For 9 crystals of three elements, the density of states near the Fermi level and formation energy were calculated with HSE06 in the unnamed plane-wave code and are given in the table.

| crystal | DOS within 0.2 eV of the Fermi level (states/eV per atom) | formation energy (eV/atom) |
|---|---|---|
| CoNiSi2 (Pmc2_1) | 0.159 | -0.4395 |
| Sr3GaO (Pm-3m) | 0.712 | -1.2410 |
| Zn2InN (R-3m) | 0.215 | 0.2153 |
| Ti2AlN (P6_3/mmc) | 0.359 | -1.2720 |
| Ge3Sn2C (P3m1) | 0.080 | 0.4554 |
| LiPd2Sn (Heusler) | 0.318 | -0.8021 |
| TiNiSi2 (Pmn2_1) | 0.202 | -0.5799 |
| PdPtSi (half-Heusler) | 0.379 | -0.8208 |
| Sr2HgPt (R3m) | 0.508 | -0.5778 |

A formation energy of 0.4554 eV/atom is calculated for Ge3Sn2C, the highest value in the table. The lowest, -1.2720 eV/atom, belongs to Ti2AlN. A tendency is seen for the density of states near the Fermi level to be lower in crystals whose formation energy is higher. Sr2HgPt does not follow this tendency. Compared with Ti2AlN, it has the higher formation energy (-0.5778 eV/atom against -1.2720 eV/atom), but the higher density of states near the Fermi level (0.508 states/eV per atom against 0.359 states/eV per atom). The formation energy of TiNiSi2 (-0.5799 eV/atom) is close to that of Sr2HgPt (-0.5778 eV/atom), while the density of states near the Fermi level differs markedly: 0.202 states/eV per atom against 0.508 states/eV per atom.